The table lists the Debye temperature and longitudinal speed of sound of 6 crystals that contain silver. We calculate all values with HSE12s in the unnamed plane-wave code.

```
crystal	structure	elastic Debye temperature (K)	longitudinal speed of sound (km/s)
YAgS2	P-42_1m	308	4.80
ScAgS2	P-42_1m	340	5.11
YScAg2S4	Cmm2	329	4.99
Al3NiAg2	P4/mmm	335	4.87
Al2NiAg	Heusler	359	5.41
Al4Co2AgRu	I4/mmm	562	6.82
```

The Debye temperature and the longitudinal speed of sound follow a common trend: where the Debye temperature is higher, the longitudinal speed of sound is usually higher too. Compared with YScAg2S4, Al3NiAg2 has a higher Debye temperature (335 K against 329 K), yet a lower longitudinal speed of sound (4.87 km/s against 4.99 km/s), contrary to the trend.